Values of minimum direct gap and effective hole mass were computed with PBE in VASP for 10 crystals that contain lithium. They are listed below. The mean atomic mass given in the table is obtained from the formula, not from the calculations.

| crystal | structure | minimum direct gap (eV) | hole mass (mₑ) | mean atomic mass (u) |
|---|---|---|---|---|
| LiYTeO | P3m1 | 0.640 | 0.4 | 59.86 |
| Li2AgH3 | C2/m | 1.005 | 0.1 | 20.80 |
| Li2Se | antifluorite | 3.389 | 0.6 | 30.95 |
| LiGaTe2 | I-42d | 1.593 | 0.3 | 82.97 |
| LiZnAs | half-Heusler | 0.533 | 0.1 | 49.08 |
| Li6CdO4 | P4_2/nmc | 2.757 | 1.7 | 19.82 |
| CsLiS | P6_3/mmc | 2.277 | 0.9 | 57.30 |
| SrLi8MgB4O12 | P2/m | 4.656 | 5.7 | 15.49 |
| Li4AgF5 | I4/mmm | 2.562 | 1.0 | 23.06 |
| KLiHfN2 | P-4m2 | 2.558 | 1.1 | 50.51 |

Separating the 3 crystals that contain oxygen from the others gives mean effective hole masses of 2.6 mₑ and 0.6 mₑ, respectively. There is a tendency for the effective hole mass to be larger in crystals whose minimum direct gap is larger. The trend is broken by Li2Se and KLiHfN2. With 3.389 eV, Li2Se has a larger minimum direct gap than KLiHfN2 with 2.558 eV, but the effective hole mass of Li2Se (0.6 mₑ) is smaller than that of KLiHfN2 (1.1 mₑ).